Crystals of space group Amm2: mean nearest-neighbour distance and formation energy

Calculated values of mean nearest-neighbour distance and formation energy for 15 crystals of space group Amm2 follow. Method: SevenNet-l3i5. Program: SevenNet.

| crystal | mean nearest-neighbour distance (Å) | formation energy (eV/atom) |
|---|---|---|
| ZrHf3N2 | 2.2409 | -1.2730 |
| Ba3HfTi2O9 | 2.1416 | -3.1753 |
| MgTiGeO5 | 1.8965 | -2.4143 |
| K2TaBiO6 | 2.1622 | -1.8684 |
| Y2AlRe2Sb | 2.7571 | -0.3219 |
| Zr3HfS8 | 2.5716 | -1.3308 |
| Zn4Se3O | 2.2588 | -0.7312 |
| Cr3Rh5 | 2.6082 | -0.1434 |
| Fe3CoNiPd | 2.4876 | -0.0739 |
| GaIn3As3P | 2.5457 | -0.2634 |
| KTi2BiO6 | 2.0081 | -2.4409 |
| Cu5AgSn2 | 2.6672 | 0.0354 |
| KTaO3 | 2.1464 | -2.6687 |
| KSn2BiO6 | 2.1548 | -1.5104 |
| Sr2TiSnO6 | 2.0984 | -2.6612 |

As a rule, the mean nearest-neighbour distance is larger where the formation energy is higher. The tendency fails for MgTiGeO5 compared with Ba3HfTi2O9: formation energy -2.4143 eV/atom against -3.1753 eV/atom, yet mean nearest-neighbour distance 1.8965 Å against 2.1416 Å, so its mean nearest-neighbour distance is smaller despite its higher formation energy.

The same reversal holds for Fe3CoNiPd relative to Y2AlRe2Sb: a higher formation energy (-0.0739 eV/atom against -0.3219 eV/atom) together with a smaller mean nearest-neighbour distance (2.4876 Å against 2.7571 Å). Of these crystals, Y2AlRe2Sb has the largest mean nearest-neighbour distance, at 2.7571 Å, and MgTiGeO5 the smallest mean nearest-neighbour distance, at 1.8965 Å.